### Films that contain iridium and their density of states near the Fermi level and surface energy

For each of 10 films that contain iridium, the density of states near the Fermi level and surface energy were calculated using PBEsol as implemented in the unnamed code, and the results are collected in the following table.

```
crystal         crystal structure    film  DOS within 0.2 eV of the Fermi level (states/eV per atom)  surface energy (J/m²)
ZnAlIr4B4(110)               C2/m   5.7 Å                                                       0.61                  2.576
Ba2IrO4(100)               I4/mmm   8.0 Å                                                       0.95                  0.907
Al2CoIr(110)              Heusler   8.3 Å                                                       0.62                  2.251
Ga3Co2Ir(110)              P4/mmm   4.1 Å                                                       1.41                  1.803
PtIrSiGe(010)              Pmc2_1  18.2 Å                                                       0.19                  2.127
CoIrSiGe(100)                P2_1  18.4 Å                                                       0.56                  1.895
PtIrSi2(001)               P2_1/m  18.1 Å                                                       0.23                  2.158
Mn2IrGe(110)                F-43m   6.2 Å                                                       1.05                  2.133
IrO2(110)                    Pa-3   6.9 Å                                                       0.61                  2.196
ZnGaCuIr(100)               I-4m2   7.6 Å                                                       0.40                  1.694
```

The density of states near the Fermi level and the surface energy do not appear to be correlated in any obvious way for these crystals. Across the table, the surface energy is highest for ZnAlIr4B4(110) (2.576 J/m²) and lowest for Ba2IrO4(100) (0.907 J/m²).